## Maximum atomic spin moment and density of states near the Fermi level in point defects in crystals that contain titanium from calculations

For 8 point defects in crystals that contain titanium, the maximum atomic spin moment and density of states near the Fermi level were calculated with PBEsol. The calculations were done in CP2K 2026.2. The table shows the results. A relaxation with r2SCAN was done first. The calculations here use the resulting structures.

```
crystal    crystal structure                        defect  max. spin moment of an atom (μB)  DOS within 0.4 eV of the Fermi level (states/eV per atom)
TiTa3W2N6               P3m1                       5.56% P                             0.000                                                      0.363
HfTi2VO8                Cmm2    Ga-doped, cell of 24 atoms                             1.032                                                      0.146
TiFe2Sn              Heusler  Sn vacancy, cell of 31 atoms                             2.414                                                      0.863
TiNbCN                 P-6m2                      16.7% Mn                             3.222                                                      0.475
Ti2Rh                 I4/mmm    Mn-doped, cell of 27 atoms                             3.422                                                      0.708
TiAg                  P4/nmm    Mn-doped, cell of 32 atoms                             3.663                                                      0.636
Ti2O3                   R-3c    Mn-doped, cell of 40 atoms                             4.375                                                      0.461
Sr2TiNbO6             P4/mmm    Mn-doped, cell of 40 atoms                             4.413                                                      0.200
```

In this table, the maximum atomic spin moment and the density of states near the Fermi level are not clearly related. Of all crystals in the table, Mn-doped Sr2TiNbO6 has the largest maximum atomic spin moment, at 4.413 μB. TiTa3W2N6 with 5.56% P has the smallest maximum atomic spin moment, at 0.000 μB.